For 12 crystals that contain fluorine, we calculated the band gaps with PBE in GPAW, and the results are collected in the table below. Structural relaxation had been carried out beforehand with rev-vdW-DF2. Only the mean atomic mass is derived from the formula, not from the calculations.

```
crystal     structure  band gap (eV)  mean atomic mass (u)
CuSn2SbF8        P4mm            1.7                 47.89
MoPF            P-6m2            0.0                 48.64
SnF2       P2_12_12_1            3.3                 52.24
Ga2PF             R3m            1.0                 47.35
MoSiN2F4         Amm2            2.3                 28.51
PbIF           P4/nmm            1.9                117.70
Ge2NF          Pmn2_1            0.6                 44.57
CdF2             Pnnm            2.8                 50.14
PbF2             Pnma            4.2                 81.73
NbPF            P-6m2            0.0                 47.63
PTeF            P-6m2            0.0                 59.19
GeF2       P2_12_12_1            4.1                 36.88
```

Within this set, the mean atomic mass shows no evident dependence on the band gap. Separating the 4 crystals that contain phosphorus from the rest gives mean band gaps of 0.2 eV and 2.6 eV, respectively.